For 9 crystals of space group Pm that contain nickel, the lattice parameter b, formation energy and density were calculated with r2SCAN using the unnamed code, and the results are given below. Values of mean atomic mass follow from each formula and are not outputs of the calculations.

| crystal | b (Å) | formation energy (eV/atom) | mean atomic mass (u) | density (g/cm³) |
|---|---|---|---|---|
| NiPd2PtSi4 | 3.4927 | -0.540 | 72 | 8.483 |
| CoNiCuGe2 | 3.8296 | -0.116 | 65 | 8.546 |
| CoNi3Si4 | 3.2673 | -0.472 | 43 | 6.112 |
| Co4Ni4Si5Ge3 | 3.1737 | -0.347 | 52 | 7.069 |
| Ni8Si5Ge3 | 3.3565 | -0.383 | 52 | 6.921 |
| Mn2FeCo2Ni7 | 3.5534 | -0.144 | 58 | 8.611 |
| Ta3NiSi4 | 3.7284 | -0.340 | 89 | 10.189 |
| Ni3RuSiGe3 | 3.1718 | -0.330 | 65 | 8.141 |
| Ni8Si3Ge5 | 3.3862 | -0.330 | 57 | 7.457 |

The largest lattice parameter b in the table belongs to CoNiCuGe2 (3.8296 Å), the smallest to Ni3RuSiGe3 (3.1718 Å). Where the lattice parameter b is larger, the density is usually higher too. Against this tendency, Ni8Si5Ge3 combines a larger lattice parameter b than Ni3RuSiGe3 (3.3565 Å against 3.1718 Å) with a density that is lower (6.921 g/cm³ against 8.141 g/cm³). These calculations do not show whether all of these crystals can be made, and some exist only on paper.